**Band gaps of crystals of space group Pmn2_1 that contain oxygen**

We calculated band gaps for 11 crystals of space group Pmn2_1 that contain oxygen with PBE, running VASP. The values follow. Structures come from an earlier relaxation with PBEsol. The mean atomic masses are fixed by the formulas and were not calculated.

```
crystal  mean atomic mass (u)  band gap (eV)
TaIrO4                     73            0.0
LuTaO4                     70            4.5
MgBi2O6                    60            0.3
HfMoO5                     51            0.8
HfTiO4                     48            3.4
InHO2                      37            2.1
TiRuO4                     35            0.0
SnSiO4                     35            2.1
CdSO4                      35            3.4
NbVO4                      35            0.0
ZrTiO4                     34            3.3
```

Across these crystals, band gap and mean atomic mass appear unrelated. With PBE, calculated band gaps usually come out smaller than measured.